The values of electron affinity, minimum direct gap and ionisation energy in the table come from r2SCAN calculations in VASP 6.6.1 on 9 films that contain zirconium. We take the crystal structures as relaxed with PBE and do not relax them again.

| crystal | crystal structure | film | electron affinity (eV) | minimum direct gap (eV) | ionisation energy (eV) |
|---|---|---|---|---|---|
| ZrTiO4(001) | P2/c | 10.3 Å | 3.8 | 2.7 | 6.47 |
| ZrHfTi2O8(100) | I-4m2 | 3.4 Å | 3.7 | 3.7 | 7.36 |
| ZrO2(100) | P4_2/mnm | 12.3 Å | 3.7 | 4.2 | 7.90 |
| Zr2SiSnO8(100) | I-4m2 | 10.2 Å | 4.1 | 3.2 | 7.19 |
| ZrGeO4(100) | I-4m2 | 7.7 Å | 3.8 | 3.5 | 6.99 |
| ZrHfO4(010) | P2_1/c | 9.8 Å | 3.5 | 4.5 | 8.00 |
| Li2ZrO3(010) | C2/c | 13.6 Å | 2.2 | 3.5 | 5.61 |
| Zr3Se2O4(100) | – | 7 Å, Se at the surface | 5.3 | 0.5 | 5.74 |
| Zr2HfO6(010) | – | 8 Å, Hf at the surface | 1.6 | 2.5 | 4.02 |

The minimum direct gap ranges from 0.5 eV for Zr3Se2O4(100) to 4.5 eV for ZrHfO4(010). Where the ionisation energy is higher, the minimum direct gap is usually larger too. One exception involves ZrTiO4(001) and Li2ZrO3(010). The ionisation energy of ZrTiO4(001) is higher (6.47 eV against 5.61 eV), but its minimum direct gap is smaller (2.7 eV against 3.5 eV).